The table below gives the effective electron mass and formation energy of 14 crystals of space group P2_1/m, as calculated with PBE in CP2K. The mean atomic mass is listed for reference. It follows from the formula and is not a result of the calculations.

\begin{tabular}{lrrr}
\hline
crystal & electron mass (mₑ) & formation energy (eV/atom) & mean atomic mass (u) \\
\hline
Ge2SnN4 & 0.2 & 0.24 & 45.71 \\
SiGeSnN4 & 0.3 & -0.15 & 39.35 \\
Cu2BiSbS4 & 0.5 & -0.26 & 73.26 \\
KPH2 & 0.4 & -0.29 & 18.02 \\
Ge2SiN4 & 0.3 & -0.31 & 32.77 \\
Ga6Se7 & 0.4 & -0.46 & 74.70 \\
YGa2N3 & 0.2 & -0.60 & 45.06 \\
HfSiGeN4 & 0.5 & -0.84 & 47.89 \\
Li2TaNbGe2O10 & 2.4 & -2.25 & 37.06 \\
HfGeO4 & 0.5 & -2.46 & 52.52 \\
TaVO5 & 2.4 & -2.59 & 44.56 \\
ZrSiO4 & 1.7 & -2.90 & 30.55 \\
HfTiO4 & 1.4 & -3.26 & 48.39 \\
LaLuO3 & 1.2 & -3.37 & 72.38 \\
\hline
\end{tabular}

Of all crystals listed, Ge2SnN4 has the highest formation energy, at 0.24 eV/atom, and LaLuO3 the lowest, at −3.37 eV/atom. The formation energy and the effective electron mass broadly run in opposite directions: the crystals with a higher formation energy mostly have a smaller effective electron mass.

Against this tendency, Cu2BiSbS4 has a higher formation energy than YGa2N3 (−0.26 eV/atom against −0.60 eV/atom) and still a larger effective electron mass (0.5 mₑ against 0.2 mₑ). For the 6 crystals that contain oxygen, the mean formation energy is −2.80 eV/atom. For the remaining ones, it is −0.33 eV/atom.